## Calculated maximum gap near the Fermi level and distance to the site's neighbours of point defects in crystals that contain selenium

This table contains 12 point defects in crystals that contain selenium. Their maximum gap near the Fermi level and distance to the site's neighbours were computed with r2SCAN in VASP.

| crystal | crystal structure | defect | max. gap near the Fermi level (eV) | mean distance to neighbours (Å) |
|---|---|---|---|---|
| GaSe | – | As-doped, sheet, cell of 36 atoms | 1.6 | 2.40 |
| Zn4CdSe5 | R3m | S-doped, cell of 30 atoms | 1.6 | 2.46 |
| WSeS | – | 14.3% Bi, sheet | 1.5 | 2.88 |
| MgCd4Te4Se | Cm | 8.33% Sb | 1.2 | 2.77 |
| NaCrSe2 | R-3m | Ca-doped, cell of 28 atoms | 1.0 | 2.93 |
| Bi2Sb2Te5Se | – | 10% As, sheet | 0.9 | 2.77 |
| Zn5HgSe6 | Pm | 8.33% Cl | 0.9 | 2.68 |
| Pb2SeS | R-3m | 14.3% P | 0.5 | 2.92 |
| BaCu2Se2 | I4/mmm | P-doped, cell of 25 atoms | 0.5 | 2.30 |
| GaAgSe2 | I-42d | 25% Pb | 0.4 | 2.80 |
| Cr2CdSe4 | spinel | 12.5% Ti | 0.4 | 2.61 |
| ZrHf3Se8 | P-4m2 | 12.5% Cl | 0.3 | 2.73 |

In the present data, the distance to the site's neighbours and the maximum gap near the Fermi level are not related in any evident way.